## A table of density, maximum atomic spin moment and formation energy for crystals of space group I4mm

VASP calculations at the PBE level supplied the density, maximum atomic spin moment and formation energy of the 17 crystals of space group I4mm collected here.

| crystal | density (g/cm³) | max. spin moment of an atom (μB) | formation energy (eV/atom) |
|---|---|---|---|
| Zn2FeRu3Pb2 | 11.524 | 2.6 | 0.39 |
| CoCuRu | 10.102 | 0.5 | 0.22 |
| CoNiMo | 9.538 | 1.0 | 0.06 |
| Zn2Fe3RuGe2 | 8.820 | 1.8 | 0.04 |
| CoNiPd | 9.932 | 1.9 | 0.03 |
| Fe2Co2Ni3 | 8.668 | 2.6 | -0.01 |
| Mn4Fe3Co4Ni4Cu | 8.075 | 3.3 | -0.01 |
| Zn2FeRu3Si2 | 8.742 | 1.7 | -0.29 |
| EuGaRu2As | 8.804 | 6.5 | -0.55 |
| EuFe2AsP | 7.617 | 6.5 | -0.77 |
| CeIrSi3 | 7.847 | 0.4 | -0.83 |
| SmCuBiO4 | 8.256 | 4.9 | -1.71 |
| Sr3FeTeO7 | 5.308 | 3.7 | -2.02 |
| SrCaRuO4 | 5.209 | 0.2 | -2.10 |
| Ca3VSbO7 | 4.289 | 1.5 | -2.39 |
| LaGdCuO4 | 7.270 | 6.8 | -2.65 |
| LaYMnO4 | 6.278 | 3.2 | -2.71 |

In most rows, density and formation energy move together: a higher density usually comes with a higher formation energy. EuGaRu2As and Mn4Fe3Co4Ni4Cu do not fit the pattern. The density of EuGaRu2As, 8.804 g/cm³, is higher than that of Mn4Fe3Co4Ni4Cu, 8.075 g/cm³, but its formation energy is lower: -0.55 eV/atom versus -0.01 eV/atom.